Calculated net spin moments per atom of crystals that contain manganese

Using SIESTA 5.4.2, PBE calculations were carried out for 13 crystals that contain manganese. The table holds their calculated net spin moments per atom. The calculations used structures relaxed beforehand with PBEsol. The mean atomic mass column followed directly from each formula and was not calculated.

\begin{tabular}{lrr}
\hline
crystal & mean atomic mass (u) & net moment per atom (μB) \\
\hline
Mn3FeNiPd3 (Imm2) & 75 & 2.034 \\
CaMnBi2 (P4/nmm) & 128 & 0.929 \\
MnCo2Si (Heusler) & 50 & 1.250 \\
MnBe12 (I4/mmm) & 13 & 0.110 \\
MnPd2 (Pnma) & 89 & 0.000 \\
Mn3In2Ru3C2 (P-4m2) & 72 & 0.621 \\
NaMnH3 (cubic perovskite) & 16 & 0.000 \\
MnNiP (P-62m) & 48 & 0.767 \\
MnSe (rock salt) & 67 & 2.256 \\
MnIn2O4 (spinel) & 50 & 0.714 \\
MnPt (P4/mmm) & 125 & 0.000 \\
MnNi9PtRu (P4mm) & 73 & 0.786 \\
MnNi (CsCl type) & 57 & 2.171 \\
\hline
\end{tabular}

The mean atomic mass and the net spin moment per atom showed no evident connection across these crystals.